### A table of c-axis Drude plasma energy and volume per atom for crystals of three elements

All of the numbers in the following table come from calculations with r2SCAN+rVV10, run in the unnamed code. They give the c-axis Drude plasma energy and volume per atom of 12 crystals of three elements.

```
crystal   structure  c-axis Drude plasma energy (eV)  volume per atom (Å³)
AuRhSn2       P-3m1                             5.19                20.367
NiAuSn2       P-3m1                             5.08                19.264
NbAlRh2      P4/mmm                             6.62                14.323
AlRh2Mo      P4/mmm                             5.02                13.748
AlCuPt2      P4/mmm                             5.24                13.619
AlCuPd2      P4/mmm                             6.02                13.438
Al3Ni2Ag     P4/mmm                             7.03                13.083
AlCuRh2      P4/mmm                             5.31                12.809
Al3Co2Ag     P4/mmm                             4.97                12.808
Al3Ni2Rh      P-3m1                             6.47                12.261
Al3CoNi2      P-3m1                             5.71                11.531
AlNi2Cu      P4/mmm                             4.99                11.105
```

Of all the crystals listed, Al3Ni2Ag has the highest c-axis Drude plasma energy (7.03 eV) and Al3Co2Ag the lowest (4.97 eV). Sorting the table by c-axis Drude plasma energy leaves the values of volume per atom in no recognisable order, so the two appear unrelated in this set. The c-axis Drude plasma energy of NiAuSn2 (5.08 eV) is almost equal to that of AlRh2Mo (5.02 eV), and yet their values of volume per atom are clearly apart: 19.264 Å³ for NiAuSn2 and 13.748 Å³ for AlRh2Mo.